# Calculated maximum atomic spin moments of crystals that contain vanadium

Below are calculated values for 16 crystals that contain vanadium. The table gives the maximum atomic spin moments, computed with LDA in Quantum ESPRESSO. These calculations start from structures relaxed with a different method, PBEsol. The mean atomic mass comes from the formula, not from the calculations.

| crystal | structure | mean atomic mass (u) | max. spin moment of an atom (μB) |
|---|---|---|---|
| VSe2 | rutile | 70 | 0.00 |
| TiVO4 | Pmn2_1 | 27 | 0.74 |
| CsVF4 | P-62m | 43 | 1.44 |
| VNiAs2 | Pmn2_1 | 65 | 0.01 |
| VSe | Cmcm | 65 | 1.81 |
| Ba2VSbO6 | Fm-3m | 54 | 1.45 |
| TiVSi | half-Heusler | 42 | 1.90 |
| Cs3V2CrF12 | Amm2 | 43 | 2.37 |
| RbVCuN2 | P-4m2 | 46 | 0.01 |
| TaVSe2O2 | Cmmm | 70 | 0.95 |
| HfV3O8 | Pm | 38 | 0.76 |
| Sr2VO4 | I4/mmm | 41 | 0.55 |
| VWO4 | Pnc2 | 50 | 0.77 |
| KVCuN2 | P-4m2 | 36 | 0.06 |
| Li2VSe2 | P-4m2 | 45 | 2.26 |
| TiVO4 | Cmmm | 27 | 0.72 |

The largest maximum atomic spin moment belongs to Cs3V2CrF12, at 2.37 μB. The smallest belongs to VSe2, at 0.00 μB. No clear link between the mean atomic mass and the maximum atomic spin moment appears in these results.